Table of bulk modulus, density, shear modulus and volume per atom for crystals of two elements

The table lists the bulk modulus, density, shear modulus and volume per atom of 16 crystals of two elements. All values were calculated with PET-OMAD-S in UPET.

| crystal | structure | bulk modulus (GPa) | density (g/cm³) | shear modulus (GPa) | volume per atom (Å³) |
|---|---|---|---|---|---|
| HgPd5 | P3m1 | 173.25 | 13.16 | 33.3 | 15.40 |
| WSn2 | P6_222 | 146.31 | 12.20 | 68.8 | 19.11 |
| MgAu | CsCl type | 85.58 | 10.66 | 31.8 | 17.23 |
| Ga2Ru | Fddd | 165.30 | 9.61 | 83.8 | 13.85 |
| Cu3As | Cu3Au type | 124.95 | 8.73 | 34.2 | 12.62 |
| La2Bi | I4/mmm | 45.78 | 8.15 | 10.0 | 33.05 |
| PbCl2 | Pnma | 25.29 | 6.00 | 9.4 | 25.64 |
| AlNi | C2/m | 152.88 | 5.95 | 70.5 | 11.96 |
| PdSi2 | fluorite | 134.37 | 5.67 | 5.5 | 15.87 |
| BaI2 | P-62m | 23.66 | 5.39 | 9.3 | 40.16 |
| SrSn | Cmcm | 33.39 | 5.11 | 20.1 | 33.53 |
| Ga6As | R-3m | 43.62 | 5.02 | 21.5 | 23.29 |
| Al2O3 | Fdd2 | 209.17 | 4.04 | 131.6 | 8.38 |
| RbF | rock salt | 28.55 | 3.93 | 14.9 | 22.10 |
| Si7Ge | P-43m | 84.92 | 2.75 | 49.4 | 20.32 |
| KNa3 | Fm-3m | 6.31 | 1.03 | 1.8 | 43.68 |

In most cases, a larger volume per atom comes with a lower bulk modulus. La2Bi and RbF break the pattern. The volume per atom is 33.05 Å³ for La2Bi and 22.10 Å³ for RbF. The bulk modulus is 45.78 GPa for La2Bi and 28.55 GPa for RbF, so that of La2Bi is higher. HgPd5 and Cu3As are another exception. HgPd5 has the larger volume per atom, with 15.40 Å³ against 12.62 Å³. Yet its bulk modulus is higher than that of Cu3As, with 173.25 GPa against 124.95 GPa. The volume per atom ranges from 8.38 Å³ for Al2O3 to 43.68 Å³ for KNa3.